Here we turn to 9 crystals that contain tin. Their densities of states near the Fermi level, as listed in the table, come from calculations with PBE performed in Quantum ESPRESSO 7.5. For the structures themselves, a prior relaxation with LDA was used. The mean atomic mass is not a calculated result. It follows directly from the chemical formula.

| crystal | mean atomic mass (u) | DOS within 0.2 eV of the Fermi level (states/eV per atom) |
|---|---|---|
| AgAu2Sn (P-6m2) | 155.1 | 0.493 |
| AuSn4 (Ccce) | 134.4 | 0.408 |
| AuPdSn8 (C222) | 125.3 | 0.368 |
| Co2NiSn6 (P-3m1) | 98.8 | 0.360 |
| Cu3Ag3Sn2 (Pm) | 94.0 | 0.259 |
| Ge3Sn4C (P-43m) | 88.1 | 0.098 |
| Ru2SnPbO6 (P4/mmm) | 62.4 | 0.958 |
| Sr2RuSnO6 (I4/m) | 49.1 | 0.499 |
| Mg3Sn (P6_3/mmc) | 47.9 | 0.456 |

Within this set, Ru2SnPbO6 shows the highest density of states near the Fermi level and Ge3Sn4C the lowest. No clear relation between density of states near the Fermi level and mean atomic mass emerges from this table. The crystals AgAu2Sn and Sr2RuSnO6 have nearly the same density of states near the Fermi level (0.493 states/eV per atom and 0.499 states/eV per atom), yet they differ clearly in mean atomic mass, with 155.1 u and 49.1 u.